## Substitution energy, distance to the site's neighbours and change in volume per atom of tin-doped crystals

Here are 12 tin-doped crystals, with their substitution energy, distance to the site's neighbours and change in volume per atom as calculated with r2SCAN using the unnamed code.

\begin{tabular}{lrrrrr}
\hline
crystal & crystal structure & defect & substitution energy (eV) & mean distance to neighbours (Å) & change in volume (\%) \\
\hline
MnNiF6 & R-3 & Sn-doped, cell of 32 atoms & 0.018 & 1.9639 & 3.19 \\
MgGeN2 & Pna2\_1 & Sn-doped, cell of 32 atoms & 1.194 & 2.0394 & 2.24 \\
Zr2TaNb5N5 & Pmm2 & Sn-doped, cell of 26 atoms & 3.964 & 2.3316 & 1.60 \\
FeCo2Si & Heusler & Sn-doped, cell of 32 atoms & 1.913 & 2.5339 & 2.67 \\
Cu3PSe4 & I-42m & Sn-doped, cell of 40 atoms & -1.023 & 2.5565 & 1.87 \\
Ga4CdSb4Se & R3m & Sn-doped, cell of 30 atoms & 0.882 & 2.6242 & 0.02 \\
ZnGeSb2 & I-42d & Sn-doped, cell of 32 atoms & 0.546 & 2.6319 & -0.09 \\
BaCu4As2 & R-3m & Sn-doped, cell of 28 atoms & 0.974 & 2.6521 & 2.02 \\
Sr2ZnSb2 & Ibam & Sn-doped, cell of 30 atoms & 1.514 & 2.6987 & 0.11 \\
Ga4In2Sb3P3 & Pmm2 & Sn-doped, cell of 24 atoms & 1.067 & 2.7542 & 0.29 \\
HfSi2 & Cmcm & Sn-doped, cell of 30 atoms & 0.899 & 2.7889 & 1.86 \\
Li2Ga4PtRh & R-3m & Sn-doped, +2\% biaxial strain in the (0001) plane, cell of 32 atoms & 0.318 & 2.9052 & 0.72 \\
\hline
\end{tabular}

Set side by side, the substitution energies and distances to the site's neighbours in the table do not follow each other in any obvious way. Looking at substitution energy alone, Sn-doped Zr2TaNb5N5 leads with 3.964 eV, and Sn-doped Cu3PSe4 trails with -1.023 eV.